### Computed gap between filled and empty levels, maximum shift of a host atom, defect formation energy and outward shift of the neighbours across point defects in crystals that contain yttrium

The calculations used LDA in the unnamed code and cover 6 point defects in crystals that contain yttrium. For each, the table gives the gap between filled and empty levels, maximum shift of a host atom, defect formation energy and outward shift of the neighbours.

| crystal | crystal structure | defect | gap between filled and empty levels (eV) | max. shift of a host atom (Å) | defect formation energy (eV) | mean outward shift of neighbours (Å) |
|---|---|---|---|---|---|---|
| La3YO6 | Cm | Y-on-La antisite (site 2 of 3), cell of 30 atoms | 3.78 | 0.13 | -0.3 | -0.1 |
| Y2O3 | R-3c | O vacancy, cell of 29 atoms | 1.12 | 0.09 | 0.7 | 0.1 |
| Y2ScAlN4 | R-3m | Y-on-Sc antisite, cell of 32 atoms | 0.10 | 0.06 | 0.8 | 0.1 |
| YInCdO4 | R3m | In vacancy, cell of 27 atoms | 0.00 | 0.41 | 8.5 | 0.3 |
| YBiTeO2 | I4mm | Y vacancy, cell of 24 atoms | 0.00 | 0.14 | 8.8 | 0.1 |
| YAl3O6 | R3 | Al vacancy (site 1 of 3), cell of 39 atoms | 0.03 | 0.65 | 12.3 | 0.2 |

The In vacancy in YInCdO4 shows the largest outward shift of the neighbours, 0.3 Å. At the other end, the Y-on-La antisite in La3YO6 has the smallest outward shift of the neighbours, -0.1 Å. Crystals with a larger outward shift of the neighbours tend to have a smaller gap between filled and empty levels. A departure from this pattern appears for the Al vacancy in YAl3O6 and the Y vacancy in YBiTeO2. The outward shift of the neighbours is larger for the Al vacancy in YAl3O6 (0.2 Å) than for the Y vacancy in YBiTeO2 (0.1 Å), yet the gap between filled and empty levels is larger for the Al vacancy in YAl3O6 (0.03 eV) than for the Y vacancy in YBiTeO2 (0.00 eV). We consider neutral defects only. Their energies are computed for atoms exchanged with the pure elements.